### Results for crystals of four elements: volume per atom and density

The following table contains calculated values of the volume per atom and density for 12 crystals of four elements. The calculations were performed in MACE with MACE-MPA-0.

| crystal | volume per atom (Å³) | density (g/cm³) |
|---|---|---|
| GaInAsN (Pm) | 19.46 | 5.8 |
| Zr3Sn3P5N3 (P-6) | 24.33 | 4.0 |
| HfTa3Cr2N6 (Pmm2) | 10.36 | 12.1 |
| Ta3Nb3Ru2C4 (P-3m1) | 13.17 | 11.3 |
| Ti2Ta2Si3Ge (Pmm2) | 15.85 | 8.0 |
| ScAlGa2N4 (P-42m) | 12.09 | 4.6 |
| Ta2Fe2BiSb (P-4m2) | 17.47 | 12.7 |
| SrMgTeSe (R3m) | 28.70 | 4.6 |
| Ba2SrWO6 (R-3) | 16.58 | 6.4 |
| NiH2SeO5 (C2/c) | 10.77 | 3.8 |
| Na2Bi2SeS3 (Imm2) | 24.86 | 5.3 |
| NbV2MoS6 (R3) | 16.93 | 4.7 |

No clear relation between volume per atom and density is apparent in this table. For reference, density is given by the mean atomic mass over the volume per atom. Expressing mass in u and volume in Å³ and multiplying by 1.6605 yields the density in g/cm³.